Here we have 6 crystals of space group I4/mmm that contain vanadium. For each one the table gives the lattice parameter a and density of states near the Fermi level. These are calculated values, from HISS runs in the unnamed plane-wave code.

```
crystal	a (Å)	DOS within 0.2 eV of the Fermi level (states/eV per atom)
Nb2VCN2	3.02	0.30
VMo2	3.07	0.35
VW2	3.09	0.41
V2W	3.02	0.94
Ta2V	3.18	1.10
Nb2V	3.16	1.18
```

There is a trend here. As the density of states near the Fermi level goes up, the lattice parameter a tends to go up too. Expect some exceptions. Not every pair follows the trend. For V2W the density of states near the Fermi level is 0.94 states/eV per atom and the lattice parameter a is 3.02 Å. For VMo2 they are 0.35 states/eV per atom and 3.07 Å. So V2W has the higher density of states near the Fermi level, but its lattice parameter a is smaller.